This table holds calculated minimum direct gaps for 11 crystals of three elements. The method was LDA, run in Quantum ESPRESSO. The geometries were not relaxed in these runs. They had been relaxed with PBE before. Unlike the other columns, the mean atomic mass is fixed by the formula. It was not calculated.

| crystal | structure | mean atomic mass (u) | minimum direct gap (eV) |
|---|---|---|---|
| LiScF4 | R-3m | 21.31 | 5.83 |
| Sc2AlN3 | Immm | 26.49 | 1.53 |
| YAlO3 | P6_3/mmc | 32.78 | 3.78 |
| MgZn5O6 | P3m1 | 37.27 | 0.92 |
| ScSbO4 | Cmmm | 38.45 | 1.32 |
| Zr2GeO6 | Immm | 39.01 | 0.85 |
| RbBrO3 | R3m | 42.67 | 3.93 |
| AlIn3O6 | R3 | 46.74 | 1.59 |
| HfTiO4 | P2_1 | 48.39 | 2.52 |
| Hf4SeS7 | R3m | 84.78 | 0.47 |
| Sr2SI2 | Ibam | 92.22 | 2.86 |

Knowing the minimum direct gap of a crystal in this table says little about its mean atomic mass. LiScF4 has the largest minimum direct gap in the table, at 5.83 eV. Hf4SeS7 has the smallest, at 0.47 eV.